The table lists the formation energy, mean nearest-neighbour distance and density of states near the Fermi level of 10 crystals that contain tin, calculated with PBEsol in VASP.

```
crystal     structure  formation energy (eV/atom)  mean nearest-neighbour distance (Å)  DOS within 0.2 eV of the Fermi level (states/eV per atom)
ThSn        CsCl type                      −0.460                               3.3133                                                       1.65
BaMnSn2        I4/mmm                      −0.190                               2.9788                                                       0.83
TbSnAs          P-6m2                      −0.556                               2.9337                                                       3.00
Ag3AuSn4         C2/m                      −0.070                               2.7917                                                       0.36
CuAgPdSn         Pmm2                      −0.175                               2.6992                                                       0.33
Ge2SnPb           R3m                       0.164                               2.6780                                                       0.11
Cu2SnPbTe4        I-4                      −0.051                               2.6519                                                       0.46
Cr2Pt2SnSb        R3m                      −0.082                               2.6368                                                       0.98
Ge5Sn3           Pmm2                       0.036                               2.5568                                                       0.08
Hf2SnC       P6_3/mmc                      −0.865                               2.4569                                                       0.37
```

Crystals with a higher density of states near the Fermi level mostly have a lower formation energy. The tendency does not hold for Cu2SnPbTe4 and CuAgPdSn. Although Cu2SnPbTe4 has the higher density of states near the Fermi level of the two (0.46 states/eV per atom, 0.33 states/eV per atom), its formation energy of −0.051 eV/atom is higher than the −0.175 eV/atom of CuAgPdSn. The density of states near the Fermi level ranges from 0.08 states/eV per atom for Ge5Sn3 to 3.00 states/eV per atom for TbSnAs.